## Calculated formation energy, band gap and volume per atom of crystals that contain magnesium

The table lists the formation energy, band gap and volume per atom of 9 crystals that contain magnesium, calculated with PBEsol in VASP. The column of mean atomic mass is derived from the formula rather than calculated.

| crystal | structure | formation energy (eV/atom) | band gap (eV) | volume per atom (Å³) | mean atomic mass (u) |
|---|---|---|---|---|---|
| MgZn3Si4O12 | C2 | −2.4656 | 3.72 | 11.0 | 26.2 |
| Mg2CdN2 | P-3m1 | −0.3284 | 0.45 | 12.6 | 37.8 |
| Mg5Se4S | R3m | −1.2486 | 2.53 | 25.4 | 46.9 |
| Pr2MgSnO6 | P4/mmm | −2.6174 | 0.00 | 12.4 | 52.1 |
| Mg6Bi3Sb | Cm | −0.2717 | 0.00 | 27.1 | 89.5 |
| MgZnAg6 | P4/mmm | −0.1059 | 0.00 | 16.4 | 92.1 |
| Y2MgCdNi | Cmmm | −0.3482 | 0.00 | 22.5 | 74.6 |
| Mg3Pb3Se2S4 | Cm | −0.9105 | 0.87 | 22.6 | 81.7 |
| NaMgF3 | Cmcm | −3.2302 | 6.73 | 11.0 | 20.9 |

Where the band gap is larger, the mean atomic mass is mostly lower. An exception is Mg3Pb3Se2S4: its band gap is larger than that of Pr2MgSnO6 (0.87 eV against 0.00 eV), yet its mean atomic mass is higher (81.7 u against 52.1 u).